Calculations with CP2K at the PBE level supply the distance to the site's neighbours and change in volume per atom of the 11 point defects in crystals that contain tellurium assembled in the table.

```
crystal     crystal structure                      defect  mean distance to neighbours (Å)  change in volume (%)
TlAgTe                   Pnma                    12.5% Cd                           3.6384                  0.80
NaLiSc2Te4             P4/mmm                      25% Br                           2.9618                 −2.41
TlMo3Te3               P6_3/m                    8.33% Se                           2.6953                 −0.54
PbTe                rock salt  Hg-doped, cell of 32 atoms                           3.2104                 −0.94
CsCaYTe3                 Cmcm   S-doped, cell of 36 atoms                           2.8159                 −1.46
ZnHg2Te3                 Imm2                    16.7% Bi                           2.8216                  1.09
AgInTe2                   R3m  Cu-doped, cell of 28 atoms                           2.6273                 −1.79
InTe                   I4/mcm                      25% Br                           2.9172                  0.00
TaTe4                    Cccm  Bi-doped, cell of 30 atoms                           3.1879                  3.96
HgCdTe2                 P-4m2                      25% In                           2.9259                  2.09
Zn4HgTe5                  R3m                      25% Al                           2.7285                  3.13
```

No consistent connection between the distance to the site's neighbours and the change in volume per atom emerges from these data. Of the crystals in the table, TlAgTe with 12.5% Cd has the largest distance to the site's neighbours, at 3.6384 Å, while Cu-doped AgInTe2 has the smallest, at 2.6273 Å.